# Calculated outward shift of the neighbours and maximum shift of a host atom for point defects in crystals that contain germanium

The following table gives outward shift of the neighbours and maximum shift of a host atom for 8 point defects in crystals that contain germanium, as calculated by VASP at the rev-vdW-DF2 level.

```json
[
  {"crystal": "GeSnO2", "crystal structure": "P4/nmm", "defect": "Ge-on-Sn antisite, cell of 32 atoms", "mean outward shift of neighbours (Å)": -0.06, "max. shift of a host atom (Å)": 0.06},
  {"crystal": "GeBi3SbTe7", "crystal structure": "P3m1", "defect": "Bi-on-Te antisite (site 2 of 7), cell of 36 atoms", "mean outward shift of neighbours (Å)": -0.03, "max. shift of a host atom (Å)": 0.05},
  {"crystal": "Ge2As2Te5", "crystal structure": "P-3m1", "defect": "As vacancy, cell of 35 atoms", "mean outward shift of neighbours (Å)": -0.02, "max. shift of a host atom (Å)": 0.32},
  {"crystal": "GeBi2Sb2Te7", "crystal structure": "P-3m1", "defect": "Te-on-Sb antisite, cell of 36 atoms", "mean outward shift of neighbours (Å)": 0.02, "max. shift of a host atom (Å)": 0.05},
  {"crystal": "GeBi2Se4", "crystal structure": "R3m", "defect": "Bi vacancy (site 2 of 2), cell of 27 atoms", "mean outward shift of neighbours (Å)": 0.05, "max. shift of a host atom (Å)": 0.43},
  {"crystal": "GeSb2S4", "crystal structure": "R3m", "defect": "Sb vacancy (site 2 of 2), cell of 27 atoms", "mean outward shift of neighbours (Å)": 0.07, "max. shift of a host atom (Å)": 0.37},
  {"crystal": "Ge2SeS", "crystal structure": "Pmn2_1", "defect": "Se-on-S antisite (site 1 of 2), cell of 32 atoms", "mean outward shift of neighbours (Å)": 0.08, "max. shift of a host atom (Å)": 0.09},
  {"crystal": "GeIBr", "crystal structure": "P3m1", "defect": "I-on-Ge antisite, cell of 27 atoms", "mean outward shift of neighbours (Å)": 0.35, "max. shift of a host atom (Å)": 0.47}
]
```

Outward shift of the neighbours and maximum shift of a host atom tend to rise together across the table. The Se-on-S antisite in Ge2SeS departs from the tendency relative to the Bi vacancy in GeBi2Se4: outward shift of the neighbours 0.08 Å against 0.05 Å, maximum shift of a host atom 0.09 Å against 0.43 Å. Its maximum shift of a host atom is thus smaller although its outward shift of the neighbours is larger.